The following table contains the volume per atom, density, lattice parameter b and lattice parameter c of 14 crystals of space group P2/c that contain oxygen. These values were obtained by calculation with PET-OMat-S, run in UPET 0.3.1.

```
crystal,volume per atom (Å³),density (g/cm³),b (Å),c (Å)
HfSiO4,11.32,6.62,5.340,5.42
DyTaO4,12.57,8.97,5.527,5.34
ZrTiO4,13.16,4.27,5.536,5.83
YTaO4,12.61,7.33,5.554,5.33
GdTaO4,12.97,8.58,5.593,5.39
NdTaO4,13.52,7.97,5.670,5.47
NiWO4,11.21,7.57,5.724,5.03
ScTaO4,11.96,6.71,5.748,5.16
LaTaO4,14.05,7.56,5.777,5.51
FeWO4,11.83,7.10,5.802,5.09
ZnWO4,11.56,7.50,5.803,5.04
MnWO4,12.20,6.87,5.850,5.13
TaInO4,12.52,7.95,5.882,5.22
PtWO4,12.38,9.91,6.076,5.11
```

Of the crystals in the table, LaTaO4 had the largest volume per atom, at 14.05 Å³, and NiWO4 the smallest, at 11.21 Å³. A larger lattice parameter c was usually found in the crystals whose volume per atom was larger. One exception was PtWO4, whose volume per atom of 12.38 Å³ was larger than the 11.32 Å³ of HfSiO4, while its lattice parameter c, 5.11 Å, was smaller than that of HfSiO4, 5.42 Å.